Calculations with PBEsol in the unnamed code gave the volume per atom, lattice parameter c and formation energy shown below for 7 crystals of space group P2 that contain antimony.

```
crystal       volume per atom (Å³)  c (Å)  formation energy (eV/atom)
Al2Ga2Sb2PN                  21.00  5.687                       −0.14
Ge2Sb                        21.59  3.994                        0.18
Ge7SnSb4                     22.34  4.058                        0.16
Al2Ga2SbAs2P                 23.54  5.735                       −0.30
Ge5Sn3Sb4                    23.78  4.192                        0.13
GeSn7Sb4                     26.63  4.383                        0.03
Sn2Sb                        27.31  4.408                        0.01
```

Sorting by volume per atom gives no clear ordering of the lattice parameter c. The volume per atom of Al2Ga2SbAs2P, 23.54 Å³, is close to that of Ge5Sn3Sb4, 23.78 Å³. Their lattice parameters c differ clearly: 5.735 Å against 4.192 Å.